Using the unnamed code and r2SCAN, we determined the minimum optical phonon frequency, volume per atom and lattice parameter b of 6 crystals of space group Pnma. The table summarizes these results.

```
crystal  min. optical phonon at Γ (cm⁻¹)  volume per atom (Å³)  b (Å)
TlAgTe                              21.6                28.511  4.912
PbCl2                               24.6                26.710  4.551
SnS                                 39.1                25.530  3.955
TlAgSe                              22.4                24.771  4.669
TlAgS                               24.5                24.314  4.399
CaF2                                89.7                12.268  3.563
```

The minimum optical phonon frequency tended to fall as the lattice parameter b rose. Against this tendency, the lattice parameter b of PbCl2 (4.551 Å) exceeded that of TlAgS (4.399 Å), while the minimum optical phonon frequency of PbCl2, at 24.6 cm⁻¹, was higher than that of TlAgS, at 24.5 cm⁻¹. The calculations placed CaF2 at the top of the range in minimum optical phonon frequency, with 89.7 cm⁻¹, and TlAgTe at the bottom, with 21.6 cm⁻¹.